The following table gives Young's modulus, bulk modulus and formation energy for 21 crystals of space group R3. The values were obtained from PET-MAD-S 1.6 calculations performed with UPET. Not all of the crystals considered here are necessarily obtainable, as calculations of this kind cannot show this. Some exist only as computed structures.

| crystal | Young's modulus (GPa) | bulk modulus (GPa) | formation energy (eV/atom) |
|---|---|---|---|
| TaWMoN3 | 365.93 | 284.5 | −0.6502 |
| Zr3Si3N8 | 219.16 | 167.2 | −1.3178 |
| Hf3Si3N8 | 206.24 | 153.5 | −1.3455 |
| Ru4Si3Ge | 181.62 | 158.5 | −0.5484 |
| Ru4SiGe3 | 178.16 | 154.9 | −0.3519 |
| Al3Pd4Sn | 145.42 | 138.8 | −0.7749 |
| Ga2In2N3F3 | 119.80 | 94.3 | −1.2152 |
| Ru4SiPb3 | 111.89 | 113.6 | 0.2941 |
| ScAl2GaS6 | 103.17 | 93.8 | −1.2993 |
| Al7As6P | 102.30 | 69.6 | −0.6306 |
| Ca4Si6BC | 93.11 | 77.4 | −0.2641 |
| LuAl2GaS6 | 90.38 | 90.7 | −1.3118 |
| AlGa2InS6 | 84.44 | 93.0 | −0.8109 |
| Pd4Sb4Te3Se | 77.73 | 74.0 | −0.3796 |
| Pd4Bi4Te3Se | 74.17 | 73.5 | −0.3724 |
| Pd4Bi4TeSe3 | 73.09 | 77.0 | −0.3957 |
| SrAl3Ge3Pb2H3 | 62.80 | 39.2 | −0.0882 |
| Pt4Pb7Sb | 36.13 | 76.0 | −0.2155 |
| K6TaNbSe8 | 17.88 | 17.2 | −1.3459 |
| K6NbAsSe8 | 16.05 | 16.7 | −1.1623 |
| K6NbVSe8 | 14.01 | 17.6 | −1.2963 |

No clear relation between Young's modulus and formation energy is evident in this table. In terms of formation energy, Ru4SiPb3 (0.2941 eV/atom) and K6TaNbSe8 (−1.3459 eV/atom) mark the two ends of the range.